Table of Debye temperature, formation energy and bulk modulus for crystals of space group Pmm2

We calculated the Debye temperature, formation energy and bulk modulus of 8 crystals of space group Pmm2 with PET-OMat-S in UPET 0.3.1. The table reports the results.

| crystal | elastic Debye temperature (K) | formation energy (eV/atom) | bulk modulus (GPa) |
|---|---|---|---|
| CuIrW2 | 316.82 | 0.02 | 269 |
| ZnFeNiAu | 265.06 | 0.05 | 142 |
| Fe2PdPt | 323.07 | −0.14 | 127 |
| Cu4Ag3Rh | 259.56 | 0.12 | 125 |
| La2Pt2SiGe | 184.85 | −1.13 | 99 |
| Al3InSbAsP2 | 341.22 | −0.36 | 63 |
| AlTlAsP | 261.46 | −0.16 | 57 |
| NaScBi2As2 | 164.40 | −0.39 | 34 |

As a rule, a higher formation energy goes with a higher bulk modulus, though the rule need not hold for every pair. One exception is Cu4Ag3Rh. Its formation energy of 0.12 eV/atom exceeds the 0.02 eV/atom of CuIrW2, but its bulk modulus (125 GPa) is lower than that of CuIrW2 (269 GPa). The formation energy ranges from −1.13 eV/atom for La2Pt2SiGe to 0.12 eV/atom for Cu4Ag3Rh.